The table gives the densities of states near the Fermi level calculated for 16 crystals that contain selenium. The calculations were performed with CP2K 2026.2 at the PBEsol level. The structures used here were obtained from a preceding relaxation with PBE+D3(BJ). The mean atomic mass was obtained from the formula and not from the calculations.

| crystal | structure | DOS within 0.2 eV of the Fermi level (states/eV per atom) | mean atomic mass (u) |
|---|---|---|---|
| ReTeSe | R3m | 0.76 | 130.9 |
| Pt2Te2SeS | P3m1 | 0.32 | 126.1 |
| TaPtSe4 | P2/m | 0.56 | 115.3 |
| Pt3Se5S | P3m1 | 0.23 | 112.5 |
| ReMoSe4 | Cm | 0.40 | 99.7 |
| ReMoSe4 | P-6m2 | 0.54 | 99.7 |
| ReSeS | P6_3mc | 0.70 | 99.1 |
| ReWSe2S2 | P3m1 | 0.46 | 98.7 |
| WPbSe2N2 | P4mm | 0.35 | 96.2 |
| TaMoSe3S | P3m1 | 0.44 | 91.0 |
| TiWSe3S | P3m1 | 0.22 | 83.4 |
| TaMoSe2S2 | Pm | 0.53 | 83.2 |
| WSnSe2N2 | P4mm | 0.42 | 81.4 |
| TaSn2Se2S4 | P3m1 | 0.26 | 78.3 |
| NbMoSe3S | P3m1 | 0.48 | 76.3 |
| VSeS | P6_3mc | 0.45 | 54.0 |

Of all entries, ReTeSe shows the highest density of states near the Fermi level (0.76 states/eV per atom) and TiWSe3S the lowest (0.22 states/eV per atom). For the crystals in the table, the mean atomic mass gives no clear indication of the density of states near the Fermi level.

The mean atomic mass of ReMoSe4 (Cm) and ReSeS is almost the same (99.7 u and 99.1 u), but their density of states near the Fermi level differs clearly (0.40 states/eV per atom and 0.70 states/eV per atom). The 5 crystals that contain rhenium have a mean density of states near the Fermi level of 0.57 states/eV per atom, compared with 0.39 states/eV per atom for the others.

These calculations do not reveal whether each of the crystals can be produced. Several of them have so far been described only on paper.